**Crystals of space group F-43m that contain sulfur and their calculated volume per atom, formation energy and density**

For 7 crystals of space group F-43m that contain sulfur, the table gives the volume per atom, formation energy and density. These are calculated values, obtained with PBEsol in GPAW. Unlike the other columns, the mean atomic mass needs no calculation of this kind, since the formula alone fixes it.

| crystal | mean atomic mass (u) | volume per atom (Å³) | formation energy (eV/atom) | density (g/cm³) |
|---|---|---|---|---|
| LiLu4AlS8 | 70.73 | 22.06 | -1.80 | 5.325 |
| LiLu4InS8 | 77.01 | 23.06 | -1.74 | 5.545 |
| LiLu4GaS8 | 73.79 | 22.21 | -1.73 | 5.516 |
| Zn8SeS6O | 50.65 | 18.57 | -0.83 | 4.529 |
| MgIn4CuS8 | 57.40 | 21.28 | -0.66 | 4.479 |
| ReTeS | 115.29 | 20.90 | -0.44 | 9.159 |
| Ag8S | 99.45 | 19.37 | 0.31 | 8.526 |

In most of the table, the formation energy falls as the volume per atom rises, so that a larger volume per atom tends to come with a lower formation energy. One exception: ReTeS has a larger volume per atom than Zn8SeS6O (20.90 Å³ against 18.57 Å³), while its formation energy is higher (-0.44 eV/atom against -0.83 eV/atom). The formation energy is highest for Ag8S, at 0.31 eV/atom, and lowest for LiLu4AlS8, at -1.80 eV/atom.